Point defects in crystals that contain lead: outward shift of the neighbours, defect formation energy, maximum shift of a host atom and gap between filled and empty levels

This table covers 7 point defects in crystals that contain lead. For each, it gives the outward shift of the neighbours, defect formation energy, maximum shift of a host atom and gap between filled and empty levels, calculated with r2SCAN in the unnamed plane-wave code.

\begin{tabular}{lrrrrrr}
\hline
crystal & crystal structure & defect & mean outward shift of neighbours (Å) & defect formation energy (eV) & max. shift of a host atom (Å) & gap between filled and empty levels (eV) \\
\hline
MgPbTeSe & R3m & Te-on-Mg antisite, cell of 28 atoms & 0.21 & 3.429 & 0.65 & 0.8 \\
Pb6Te2Se3S & P3m1 & S-on-Se antisite (site 1 of 3), cell of 48 atoms & -0.06 & 0.048 & 0.07 & 0.7 \\
Sn3Pb3Se5S & P3m1 & Sn-on-Se antisite (site 2 of 5), cell of 36 atoms & 0.00 & 2.430 & 0.07 & 0.0 \\
CdPbAs2 & I-42d & Cd vacancy, cell of 31 atoms & -0.36 & 2.378 & 0.37 & 0.0 \\
Si3Ge6SnPb2 & P31m & Pb vacancy, cell of 35 atoms & -0.60 & 1.170 & 0.73 & 0.0 \\
Mg2SnPbSe4 & Pmm2 & Sn-on-Mg antisite (site 1 of 2), cell of 32 atoms & 0.13 & 2.082 & 0.18 & 0.6 \\
CrPb2O5 & C2/m & Pb vacancy (3-fold site), cell of 31 atoms & 0.42 & 4.246 & 0.91 & 1.5 \\
\hline
\end{tabular}

Crystals with a larger outward shift of the neighbours tend to have a larger gap between filled and empty levels. Compare the Sn-on-Se antisite in Sn3Pb3Se5S with the S-on-Se antisite in Pb6Te2Se3S. The outward shift of the neighbours of the Sn-on-Se antisite in Sn3Pb3Se5S is larger, at 0.00 Å against -0.06 Å. But its gap between filled and empty levels is smaller, at 0.0 eV against 0.7 eV. The mean gap between filled and empty levels is 0.2 eV among the 3 crystals that contain tin and 0.8 eV among the remaining ones.